Listed below are the bulk modulus and volume per atom of 9 crystals that contain gallium. All values were obtained from calculations with PBEsol in GPAW 26.7.0.

| crystal | bulk modulus (GPa) | volume per atom (Å³) |
|---|---|---|
| GaAlP2 (P-4m2) | 86.9 | 20.581 |
| TiGa12 (Im-3) | 75.5 | 17.046 |
| GaInS3 (Cc) | 26.2 | 23.784 |
| KGa2In (Heusler) | 32.9 | 23.257 |
| NaGaTe2 (I4/mcm) | 25.8 | 27.617 |
| GaInTl2Se4 (I-42m) | 31.9 | 26.141 |
| GaS (rock salt) | 82.7 | 17.440 |
| Li2Ga2SeS3 (Cm) | 42.8 | 20.626 |
| Ga3SbAs2 (P3m1) | 63.0 | 24.870 |

A higher bulk modulus tends to go with a smaller volume per atom in this table. This does not hold for GaAlP2 and TiGa12. The bulk modulus of GaAlP2 is higher (86.9 GPa against 75.5 GPa), but its volume per atom is larger (20.581 Å³ against 17.046 Å³). A further exception is given by Ga3SbAs2 and KGa2In. The higher bulk modulus is found for Ga3SbAs2 (63.0 GPa against 32.9 GPa), yet its volume per atom (24.870 Å³) is larger than that of KGa2In (23.257 Å³). In this set, the volume per atom is largest for NaGaTe2 and smallest for TiGa12, with values of 27.617 Å³ and 17.046 Å³.